# Defect formation energy, maximum shift of a host atom and density of states near the Fermi level of point defects in crystals that contain nitrogen

The table below contains 7 point defects in crystals that contain nitrogen. For each of them it gives the defect formation energy, maximum shift of a host atom and density of states near the Fermi level, which were calculated with PBEsol using the unnamed code.

```
crystal,crystal structure,defect,defect formation energy (eV),max. shift of a host atom (Å),DOS within 0.4 eV of the Fermi level (states/eV per atom)
HfN,rock salt,"Hf vacancy, cell of 31 atoms",-1.2,0.051,0.29
ZrTa2Nb3N6,Cm,"Zr-on-Ta antisite (site 1 of 2), cell of 36 atoms",-1.1,0.057,0.29
Zr2CN,P4/mmm,"C vacancy, cell of 31 atoms",1.2,0.089,0.26
Ba6NO3F2,C2/m,"O vacancy (site 1 of 2), cell of 35 atoms",6.0,0.118,0.27
ScN,rock salt,"Sc vacancy, cell of 53 atoms",9.7,0.136,0.18
MoN,P6_3mc,"O interstitial, cell of 33 atoms",4.3,0.409,0.45
Ti6CN5,C2/m,"C interstitial, cell of 25 atoms",6.1,0.601,0.38
```

The maximum shift of a host atom ranges from 0.051 Å for the Hf vacancy in HfN to 0.601 Å for the C interstitial in Ti6CN5. As a general tendency, the defect formation energy is higher where the maximum shift of a host atom is larger. The O interstitial in MoN and the O vacancy in Ba6NO3F2 go against this tendency. The maximum shift of a host atom of the O interstitial in MoN (0.409 Å) is larger than that of the O vacancy in Ba6NO3F2 (0.118 Å), yet its defect formation energy (4.3 eV) is lower than the defect formation energy of the O vacancy in Ba6NO3F2 (6.0 eV).